This page gathers volume per atom and band gap for 12 crystals of space group Fm-3m. None of these numbers are measured. They come from SCAN calculations run in VASP 6.6.1.

| crystal | volume per atom (Å³) | band gap (eV) |
|---|---|---|
| Ag3Sn | 18.7 | 0.000 |
| Cs3K | 106.9 | 0.000 |
| Ag3Au | 17.1 | 0.000 |
| Ba2TiNbO6 | 13.4 | 0.000 |
| Ni3Sn | 12.5 | 0.000 |
| NaLaTa2O6 | 12.7 | 0.000 |
| Cs2SnI6 | 45.4 | 0.358 |
| CsInCl3 | 33.1 | 1.918 |
| Sr2CaMoO6 | 14.0 | 2.442 |
| ZrHfPb2O6 | 14.0 | 2.739 |
| Sr2ZrPbO6 | 14.7 | 2.913 |
| KB3H3 | 11.9 | 5.274 |

In this table there is no clear relation between volume per atom and band gap. Averaged over the 3 crystals that contain caesium, the volume per atom is 61.8 Å³, compared with 14.3 Å³ for the rest.